Crystals with the rock-salt structure: density and lattice parameter a

The table below lists the density and lattice parameter a of 17 crystals with the rock-salt structure, calculated with r2SCAN+SOC in the unnamed plane-wave code. For clarity, the mean atomic mass is derived from the formula and is not a calculated result.

```
crystal  density (g/cm³)  mean atomic mass (u)  a (Å)
PbTe                 8.0                   167   6.53
ScBi                 7.8                   127   6.00
SnTe                 6.3                   123   6.37
InTe                 6.6                   121   6.23
PbS                  7.5                   120   5.96
WN                  16.1                    99   4.33
SnSe                 6.0                    99   6.01
GaSb                 6.7                    96   5.74
HfC                 12.7                    95   4.64
ScTe                 5.6                    86   5.89
ScSb                 5.4                    83   5.88
SnS                  5.1                    75   5.80
GaAs                 6.3                    72   5.33
ScAs                 4.9                    60   5.47
NbN                  8.3                    53   4.41
ScP                  3.4                    38   5.32
ScN                  4.3                    29   4.50
```

There is a general tendency for the lattice parameter a to be larger in crystals whose mean atomic mass is higher, with some departures. This does not hold for WN and ScAs. Although the mean atomic mass of WN is higher (99 u compared with 60 u), its lattice parameter a is smaller (4.33 Å compared with 5.47 Å). HfC and SnS form a further exception: HfC has the higher mean atomic mass (95 u against 75 u), yet its lattice parameter a of 4.64 Å is smaller than the 5.80 Å of SnS. The lattice parameter a rises at every step of the series ScN 4.50 Å, ScP 5.32 Å, ScAs 5.47 Å, ScSb 5.88 Å, ScBi 6.00 Å, in which one element descends its group.